# Net spin moments per atom of crystals that contain ruthenium

Values of net spin moments per atom for 10 crystals that contain ruthenium are given below. They were calculated with GPAW 26.7.0 at the PBEsol level. Relaxation of the structures was done earlier with PBE, not with the method used here. Mean atomic mass comes from the chemical formula, not from the calculations.

```
crystal      structure  net moment per atom (μB)  mean atomic mass (u)
Sc2AlRuO6           R3                       0.1                 31.40
ScFe2RuO6           R3                       0.1                 35.37
TaRuO4            Cmmm                       0.1                 57.67
Ba2RuSnO6         C2/m                       0.2                 59.04
Zn2FeRu3Ge2       I4mm                       0.3                 79.38
BaSr2Ru3O9        Cmmm                       0.3                 50.65
Zn2Fe3RuGe2       I4mm                       0.4                 68.08
ZnFeRuGe        I4/mmm                       0.4                 73.73
CoNiRu            I4mm                       0.5                 72.90
FeCo2Ni2Ru          Pm                       1.1                 65.36
```

In most cases, the crystal with the higher mean atomic mass also has the larger net spin moment per atom. Zn2FeRu3Ge2 and FeCo2Ni2Ru go against this tendency. Zn2FeRu3Ge2 has the higher mean atomic mass of the two (79.38 u against 65.36 u). Yet its net spin moment per atom is smaller: 0.3 μB against 1.1 μB. Splitting the table, the 5 crystals that contain oxygen average 0.2 μB in net spin moment per atom. The others average 0.5 μB.